## Calculated change in volume per atom and distance to the site's neighbours for platinum-doped crystals

I ran CHGNet 0.3.0 calculations in the chgnet package for 10 platinum-doped crystals and collected their change in volume per atom and distance to the site's neighbours in the table below.

```
crystal   crystal structure                      defect  change in volume (%)  mean distance to neighbours (Å)
NiRuMo6                Pm-3  Pt-doped, cell of 32 atoms                 0.873                             2.82
OsMo3                 Pm-3n  Pt-doped, cell of 32 atoms                -0.094                             2.81
TaRuWMo               F-43m  Pt-doped, cell of 32 atoms                 0.320                             2.79
ScNiSb         half-Heusler  Pt-doped, cell of 48 atoms                 0.884                             2.77
WSi2                 I4/mmm  Pt-doped, cell of 48 atoms                 0.732                             2.68
Co3RuSi4                 R3  Pt-doped, cell of 32 atoms                 2.260                             2.68
Cr3Rh                 Pm-3n  Pt-doped, cell of 32 atoms                 0.219                             2.61
FeCo2Si             Heusler  Pt-doped, cell of 32 atoms                 1.447                             2.55
GaP             zinc blende  Pt-doped, cell of 54 atoms                -0.207                             2.33
NaMnO2                 C2/m  Pt-doped, cell of 32 atoms                 2.415                             2.02
```

Pt-doped NaMnO2 has the largest change in volume per atom in the table, at 2.415 %, and Pt-doped GaP the smallest change in volume per atom, at -0.207 %. Knowing the distance to the site's neighbours of a crystal in this set tells me little about its change in volume per atom. Crystals that contain silicon (3 of them) average 1.480 % in change in volume per atom, while the remaining ones average 0.630 %.